I used UPET with PET-MAD-S 1.6 to calculate the Debye temperature and longitudinal speed of sound for 15 crystals that contain lead. The table gives the values I obtained. I added the mean atomic mass for comparison. It is taken from the formula and is not an output of the calculations.

| crystal | mean atomic mass (u) | elastic Debye temperature (K) | longitudinal speed of sound (km/s) |
|---|---|---|---|
| Li2HgPbTe4 (I-42m) | 117 | 125.6 | 2.548 |
| SiPb3 (R3m) | 162 | 135.6 | 2.733 |
| Pb2IN (R-3m) | 139 | 167.6 | 2.985 |
| Sn2Pb4TeSe2S3 (Cm) | 121 | 174.6 | 2.922 |
| Pb2SeS (Fd-3m) | 131 | 194.6 | 3.302 |
| Pb5SeS4 (C2/m) | 124 | 205.5 | 3.439 |
| SnPb3SeS3 (Pm-3m) | 114 | 215.2 | 3.571 |
| Ta2SiGe2PbC2 (P2) | 96 | 220.8 | 3.953 |
| GePb5C4 (Imm2) | 116 | 251.9 | 3.701 |
| Si2Ge4SnPb (Pm) | 84 | 265.9 | 4.250 |
| MgPbSeS (R3m) | 86 | 269.9 | 4.111 |
| Li2PbF6 (P321) | 37 | 285.5 | 3.644 |
| LiPbH3 (cubic perovskite) | 43 | 324.4 | 3.635 |
| Si5Ge6Pb (P3m1) | 65 | 333.5 | 5.066 |
| SnPb2C3 (Imm2) | 95 | 338.8 | 4.530 |

The Debye temperature ranges from 125.6 K for Li2HgPbTe4 to 338.8 K for SnPb2C3. When I compared the Debye temperature with the longitudinal speed of sound, a higher Debye temperature was most of the time linked to a higher longitudinal speed of sound. For LiPbH3 and Ta2SiGe2PbC2, the relation is reversed. The Debye temperature of LiPbH3 is higher (324.4 K against 220.8 K), but its longitudinal speed of sound is lower (3.635 km/s against 3.953 km/s).